Below are 11 films with (11-20) faces with their band gap and electron affinity. Each value was computed in VASP at the LDA level.

```
crystal            crystal structure                    film  band gap (eV)  electron affinity (eV)
ScInCdO4(11-20)                  R3m                   8.5 Å          1.601                   4.148
CdHgSeS(11-20)                   R3m                   8.4 Å          0.948                   4.813
In2SbP(11-20)                   P3m1                   6.5 Å          0.566                   4.647
Ga2SbP(11-20)                    R3m                   4.0 Å          1.407                   3.949
AlB3As2P2(11-20)                 R3m                   8.5 Å          0.319                   4.984
Zn5Se2S3(11-20)                  R3m                   5.7 Å          2.337                   3.759
ScAlN2(11-20)                    R3m                   8.1 Å          1.926                   2.548
GaAl3As4(11-20)                  R3m                   6.0 Å          0.197                   5.255
Al2BiAs(11-20)                   R3m                   4.2 Å          1.502                   3.809
AlIn4As2P3(11-20)                R3m                   4.1 Å          1.648                   3.910
Ga4BiSbP2(11-20)                   –  8 Å, Bi at the surface          0.737                   4.036
```

Top of the range in electron affinity: GaAl3As4(11-20), 5.255 eV. Bottom: ScAlN2(11-20), 2.548 eV. A larger electron affinity usually goes with a smaller band gap in this table. Compare ScInCdO4(11-20) and Ga2SbP(11-20). ScInCdO4(11-20) has the larger electron affinity, 4.148 eV against 3.949 eV. Its band gap, 1.601 eV, is still larger than the 1.407 eV of Ga2SbP(11-20).